### Results for films with (001) faces: ionisation energy and minimum direct gap

Below you will find ionisation energy and minimum direct gap of 10 films with (001) faces. The numbers come from HSE06 calculations run in Quantum ESPRESSO. Before these calculations, the structures were relaxed with a different method, PBEsol.

| crystal | crystal structure | film | ionisation energy (eV) | minimum direct gap (eV) |
|---|---|---|---|---|
| RbCl(001) | rock salt | 13.1 Å | 6.9 | 5.99 |
| RbBr(001) | rock salt | 17.0 Å | 6.6 | 5.35 |
| RbKH2(001) | – | 11 Å, Rb at the surface | 3.8 | 4.08 |
| Si(001) | diamond | 6.8 Å, H-capped | 5.8 | 2.41 |
| CsCl(001) | rock salt | 10.3 Å | 6.7 | 5.85 |
| CsKH2(001) | – | 11 Å, Cs at the surface | 2.5 | 3.18 |
| Hf2Ti3O10(001) | – | 7 Å, Hf at the surface | 5.5 | 3.72 |
| LuN(001) | rock salt | 14.1 Å | 3.8 | 1.08 |
| SrH2(001) | – | 14 Å, H at the surface | 4.8 | 3.84 |
| CsBr(001) | rock salt | 10.8 Å | 6.4 | 5.31 |

The ionisation energy is highest for RbCl(001), at 6.9 eV, and lowest for CsKH2(001), at 2.5 eV. In most cases a higher ionisation energy goes along with a larger minimum direct gap. Si(001) goes against this: its ionisation energy is higher than that of RbKH2(001) (5.8 eV against 3.8 eV), yet its minimum direct gap is smaller (2.41 eV against 4.08 eV). If we split the table, the 3 crystals that contain hydrogen come to 3.7 eV on average for ionisation energy, and the remaining ones to 6.0 eV.